### Gap between filled and empty levels and maximum atomic spin moment across silicon vacancies

The table covers 10 silicon vacancies. Each row gives the gap between filled and empty levels and maximum atomic spin moment as calculated with PBE in SIESTA. These runs start from structures that had already been relaxed with PBEsol.

| crystal | crystal structure | defect | gap between filled and empty levels (eV) | max. spin moment of an atom (μB) |
|---|---|---|---|---|
| SiO2 | C2 | Si vacancy (site 1 of 2), cell of 35 atoms | 0.564 | 0.676 |
| Si5CN8 | I-4 | Si vacancy (site 2 of 2), cell of 55 atoms | 0.302 | 0.543 |
| ZrSi3O8 | P3 | Si vacancy (site 3 of 3), cell of 35 atoms | 0.090 | 0.627 |
| Si2GeN4 | Cc | Si vacancy (site 1 of 2), cell of 27 atoms | 0.000 | 0.583 |
| Si3Ge3N8 | Pm | Si vacancy (site 2 of 3), cell of 27 atoms | 0.000 | 0.981 |
| Ge2SiN4 | P2_1/m | Si vacancy, cell of 27 atoms | 0.000 | 0.905 |
| Si3N4 | P6_3/m | Si vacancy, cell of 27 atoms | 0.000 | 0.816 |
| HfSiO4 | Cmmm | Si vacancy, cell of 23 atoms | 0.000 | 0.515 |
| SnSiO4 | P-42_1m | Si vacancy, cell of 23 atoms | 0.000 | 0.586 |
| ZnCdSi2O6 | R3 | Si vacancy (site 2 of 2), cell of 39 atoms | 0.000 | 0.483 |

Sorting by maximum atomic spin moment does not put the gap between filled and empty levels in any recognizable order. Split the table into the 3 crystals that contain germanium and the others: the mean maximum atomic spin moment is 0.823 μB for the first group and 0.607 μB for the second.